Values of mean nearest-neighbour distance and band gap for a set of films that contain oxygen

Each row of the table is one of 7 films that contain oxygen. The mean nearest-neighbour distance and band gap are given for each. The calculations used PBE and were run in VASP.

| crystal | crystal structure | film | mean nearest-neighbour distance (Å) | band gap (eV) |
|---|---|---|---|---|
| HfSiO4(110) | F-43m | 5.8 Å | 1.679 | 0.791 |
| Ga2O3(0001) | R-3c | 4.5 Å | 1.845 | 2.219 |
| TiIrO4(010) | Cmmm | 6.5 Å | 1.922 | 0.000 |
| Zn2SnO4(010) | Pbam | 4.9 Å | 1.948 | 1.567 |
| Al2CO(11-20) | P-6m2 | 10.4 Å | 1.950 | 2.328 |
| HfO2(100) | P4_2/nmc | 3.6 Å | 1.989 | 3.941 |
| SrO(001) | rock salt | 13.0 Å | 2.542 | 2.417 |

The band gap and the mean nearest-neighbour distance tend to rise together in this table. A crystal with a larger band gap will most often have a larger mean nearest-neighbour distance. A few may break the pattern. The trend does not hold for every pair. Compare HfSiO4(110) with TiIrO4(010). The band gap of HfSiO4(110) is 0.791 eV, that of TiIrO4(010) is 0.000 eV. But the mean nearest-neighbour distance of HfSiO4(110) is smaller, at 1.679 Å against 1.922 Å. Start with the extremes. HfO2(100) has the largest band gap in the table, at 3.941 eV. TiIrO4(010) has the smallest, at 0.000 eV.